## Minimum direct gap and mean nearest-neighbour distance of crystals that contain germanium

The table lists the minimum direct gap and mean nearest-neighbour distance of 7 crystals that contain germanium. All values were calculated with PBEsol in the unnamed code.

\begin{tabular}{lrr}
\hline
crystal & minimum direct gap (eV) & mean nearest-neighbour distance (Å) \\
\hline
Si5Ge7Sn2 (Imm2) & 0.245 & 2.42 \\
Si7Ge5 (Cm) & 0.375 & 2.37 \\
Si3Ge (Cm) & 0.507 & 2.37 \\
HfGeN2 (R3m) & 1.371 & 2.00 \\
Si6GeC5 (P31m) & 1.401 & 1.94 \\
GeS2 (I-42d) & 2.564 & 2.23 \\
TiGeO3 (P4mm) & 2.628 & 1.90 \\
\hline
\end{tabular}

Crystals with a larger minimum direct gap mostly have a smaller mean nearest-neighbour distance. The tendency has exceptions. GeS2 has a larger minimum direct gap than HfGeN2, at 2.564 eV against 1.371 eV. Yet its mean nearest-neighbour distance is larger, at 2.23 Å against 2.00 Å. The largest mean nearest-neighbour distance here is 2.42 Å, for Si5Ge7Sn2. The smallest is 1.90 Å, for TiGeO3.